GPAW 26.7.0 calculations with PBE+D3(BJ) give the volume per atom, minimum optical phonon frequency, band gap and formation energy of the 8 crystals of space group P6_3mc listed here.

\begin{tabular}{lrrrr}
\hline
crystal & volume per atom (Å³) & min. optical phonon at Γ (cm⁻¹) & band gap (eV) & formation energy (eV/atom) \\
\hline
ReSeS & 17.77 & 25 & 0.0 & -0.27 \\
MoTeSe & 21.68 & 31 & 0.5 & -0.47 \\
MoSeS & 18.40 & 33 & 0.7 & -0.85 \\
WTeSe & 21.80 & 27 & 0.7 & -0.30 \\
WSeS & 18.52 & 28 & 0.8 & -0.76 \\
GaInS2 & 23.83 & 22 & 1.0 & -0.64 \\
Ga2SeS & 23.23 & 20 & 1.2 & -0.64 \\
Al2SeS & 22.94 & 23 & 1.2 & -0.78 \\
\hline
\end{tabular}

Crystals with a larger volume per atom mostly have a larger band gap as well. MoTeSe and MoSeS run against this trend. The volume per atom of MoTeSe is larger (21.68 Å³ against 18.40 Å³), but its band gap is smaller (0.5 eV against 0.7 eV).